**Calculated Fermi velocity and volume per atom of crystals of space group P4/mmm**

Here we list 9 crystals of space group P4/mmm together with their Fermi velocity and volume per atom. The values are results of r2SCAN calculations that we run in VASP.

| crystal | mean Fermi velocity (×10⁵ m/s) | volume per atom (Å³) |
|---|---|---|
| Ti2CuRu | 2.754 | 14.381 |
| TiTaSi2 | 4.576 | 16.703 |
| TiVAl2 | 4.238 | 15.028 |
| AlIn | 14.681 | 21.287 |
| PtW | 4.936 | 15.346 |
| AlGeAsSe | 10.212 | 19.861 |
| Mn2CoNi | 2.816 | 11.996 |
| CuAu | 11.735 | 14.556 |
| InAgRe2 | 4.223 | 16.563 |

As a rule, where the volume per atom is larger, the Fermi velocity is higher too. Compare TiTaSi2 with CuAu: TiTaSi2 has the larger volume per atom, 16.703 Å³ against 14.556 Å³, while its Fermi velocity of 4.576 ×10⁵ m/s is lower than the 11.735 ×10⁵ m/s of CuAu. Ti2CuRu and CuAu have nearly the same volume per atom (14.381 Å³ and 14.556 Å³), but clearly different Fermi velocities (2.754 ×10⁵ m/s and 11.735 ×10⁵ m/s).